Results for crystals of four elements: densities of states near the Fermi level

For 16 crystals of four elements, the densities of states near the Fermi level were calculated with PBEsol using GPAW. The results are given in the table below. Structural relaxation had been carried out beforehand with PBE, and those structures were used without change. The values of mean atomic mass were taken from the formulas and were not part of the computed results.

| crystal | mean atomic mass (u) | DOS within 0.2 eV of the Fermi level (states/eV per atom) |
|---|---|---|
| SrZnPdPb2 (I-4m2) | 134.76 | 0.38 |
| RuMoTe2Se2 (P2/m) | 101.69 | 0.47 |
| TiIr3Si3Ge (Pm) | 97.68 | 0.48 |
| CaCu2PbSe4 (P4/mmm) | 86.28 | 0.33 |
| Ta2NbMoP4 (Pm) | 84.33 | 0.33 |
| Ta2Nb2VC5 (Imm2) | 65.87 | 0.41 |
| LaHfFe4Si4 (C2/m) | 65.31 | 0.78 |
| VGeSnC (P-4m2) | 63.57 | 0.62 |
| Ni3PdSi3Ge (Pm) | 54.92 | 0.34 |
| BaSrV2S6 (P-6m2) | 51.92 | 0.71 |
| AlGa3SbN3 (P3m1) | 49.99 | 0.16 |
| La2AlFeO6 (P4/mmm) | 45.66 | 0.26 |
| Ti4AlCdC2 (P-6m2) | 44.36 | 0.54 |
| LiZr2GaO6 (P4/mmm) | 35.51 | 0.61 |
| Si4GeSnC4 (P3m1) | 35.17 | 0.14 |
| LiTi2GaO6 (P4/mmm) | 26.84 | 0.34 |

The density of states near the Fermi level ranged from 0.14 states/eV per atom for Si4GeSnC4 to 0.78 states/eV per atom for LaHfFe4Si4. The data gave no indication that the density of states near the Fermi level and the mean atomic mass were related. The mean density of states near the Fermi level was 0.58 states/eV per atom among the 3 crystals that contain vanadium and 0.40 states/eV per atom among those that did not.